For 6 phosphorus-doped crystals we have calculated the substitution energy and change in volume per atom with SevenNet-l3i5+D3(BJ), using SevenNet 0.13.0, and the results are collected in the following table.

| crystal | crystal structure | defect | substitution energy (eV) | change in volume (%) |
|---|---|---|---|---|
| W3MoS8 | Pmm2 | P-doped, cell of 24 atoms | 1.07 | 0.08 |
| Mo2Se3S | P3m1 | P-doped, cell of 36 atoms | 0.85 | 0.14 |
| Zn2CuAs2O8 | P-1 | P-doped, cell of 26 atoms | −3.78 | −2.31 |
| Y2CS | R-3m | P-doped, cell of 28 atoms | −2.22 | 2.41 |
| SiC | P6_3mc | P-doped, cell of 32 atoms | 1.41 | 3.56 |
| MgZnO2 | R-3m | P-doped, cell of 32 atoms | 5.65 | 4.89 |

The substitution energy spans a range from −3.78 eV for P-doped Zn2CuAs2O8 up to 5.65 eV for P-doped MgZnO2. On the whole, the change in volume per atom is larger where the substitution energy is higher. This is a tendency, not a strict law. Exceptions exist, and P-doped W3MoS8 and P-doped Y2CS provide one. Although P-doped W3MoS8 has the higher substitution energy of the two, 1.07 eV against −2.22 eV, its change in volume per atom of 0.08 % is smaller than that of P-doped Y2CS, 2.41 %.

The defect energies assume neutral defects, with atoms exchanged with the pure elements.